# Calculated values of volume per atom and density for crystals of space group Cmmm

For 11 crystals of space group Cmmm, the table gives the volume per atom and density as we calculate them with r2SCAN, using VASP. The formula alone gives the mean atomic mass, so this column is not a calculated result.

```
crystal      mean atomic mass (u)  volume per atom (Å³)  density (g/cm³)
TaNbW12                       177                16.211             18.1
TaNb2W3                       153                16.843             15.1
Cu5Pt                          85                12.199             11.6
Mg6Te5Se                       72                25.358              4.7
TaBi2SbO8                      71                14.245              8.2
Sr3HfTi2O9                     45                12.616              6.0
Mg3HgO4                        42                10.736              6.5
CoNi4PdSi12                    41                13.331              5.1
V3WO8                          39                10.351              6.2
Sc2AlInN4                      36                11.000              5.4
YSc2AlN4                       33                11.452              4.7
```

V3WO8 gives the smallest volume per atom we find in this table, 10.351 Å³, while Mg6Te5Se gives the largest volume per atom, 25.358 Å³. We see volume per atom and mean atomic mass move together in most rows: a crystal with a larger volume per atom usually has a higher mean atomic mass. Mg6Te5Se and TaNbW12 go against this tendency. The volume per atom of Mg6Te5Se is larger (25.358 Å³ against 16.211 Å³), yet its mean atomic mass is lower (72 u against 177 u).